Calculated values of substitution energy, distance to the site's neighbours and density of states near the Fermi level for 15 point defects in crystals that contain nickel follow. Method: r2SCAN. Program: unnamed code.

| crystal | crystal structure | defect | substitution energy (eV) | mean distance to neighbours (Å) | DOS within 0.4 eV of the Fermi level (states/eV per atom) |
|---|---|---|---|---|---|
| NiPdGe | P4/nmm | Si-doped, cell of 24 atoms | -0.63 | 2.4428 | 0.208 |
| InNi3 | Cu3Au type | Pd-doped, cell of 32 atoms | -0.41 | 2.6746 | 0.746 |
| InNi3Sn2 | P6/mmm | Ga-doped, cell of 36 atoms | 0.03 | 2.5450 | 0.413 |
| Al5Ni3 | C2/m | Ga-doped, cell of 32 atoms | 0.31 | 2.6448 | 0.375 |
| Ni2Ge | P6_3/mmc | As-doped, cell of 36 atoms | 0.31 | 2.5185 | 0.558 |
| YNi | Pnma | La-doped, cell of 32 atoms | 0.37 | 2.9508 | 0.712 |
| Al2NiPt | I4/mmm | Pd-doped, cell of 32 atoms | 0.45 | 2.7610 | 0.392 |
| NiTe | NiAs type | Ga-doped, +0.5% biaxial strain in the (0001) plane, cell of 32 atoms | 0.84 | 2.7394 | 0.618 |
| FeCoNi2B4 | Pm | Al-doped, cell of 32 atoms | 0.99 | 2.2098 | 0.402 |
| Ta2Ni | I4/mcm | Mn-doped, cell of 24 atoms | 1.05 | 2.5801 | 0.866 |
| NiB | Cmcm | Cu-doped, cell of 24 atoms | 1.32 | 2.1958 | 0.304 |
| ScNi2 | cubic Laves | Ca-doped, cell of 24 atoms | 1.33 | 2.9280 | 0.758 |
| CoNiPt2Si4 | Pm | Cu-doped, cell of 32 atoms | 1.34 | 2.5564 | 0.251 |
| FeNi3 | Cu3Au type | Re-doped, cell of 32 atoms | 1.37 | 2.5258 | 0.674 |
| NiIr2RuSi8 | Cmmm | Zn-doped, cell of 24 atoms | 2.62 | 2.5114 | 0.255 |

The substitution energy is highest for Zn-doped NiIr2RuSi8 and lowest for Si-doped NiPdGe, at 2.62 eV and -0.63 eV. No clear link between distance to the site's neighbours and substitution energy appears here. For Ga-doped InNi3Sn2 the distance to the site's neighbours is 2.5450 Å and the substitution energy is 0.03 eV. For Re-doped FeNi3 they are 2.5258 Å and 1.37 eV, so only the substitution energy differs clearly. The defects are neutral, and their energies refer to atoms exchanged with the pure elements.